For 10 crystals that contain zirconium, the density of states near the Fermi level and volume per atom given here come from optB88-vdW calculations run in CP2K 2026.2.

```
crystal,structure,DOS within 0.2 eV of the Fermi level (states/eV per atom),volume per atom (Å³)
ZrNbTe2S2,P2/m,0.6,25.4
ZrHf3C4,Cmmm,0.1,12.7
ZrNbN2,P4/mmm,0.5,11.5
ZrTaSi,P4/nmm,0.5,18.3
Zr2TeSeS2,P3m1,0.2,25.6
ZrTe,WC type,0.2,24.8
CaLa2Zr,P-3m1,1.2,34.3
ZrP2,P6/mmm,0.7,16.8
ZrTaCN,R3m,0.3,11.7
Zr2TaNbN4,Pmm2,0.3,11.5
```

In this set, volumes per atom and densities of states near the Fermi level vary without any clear connection. The mean volume per atom is 11.6 Å³ for the 3 crystals that contain nitrogen and 22.6 Å³ for all others.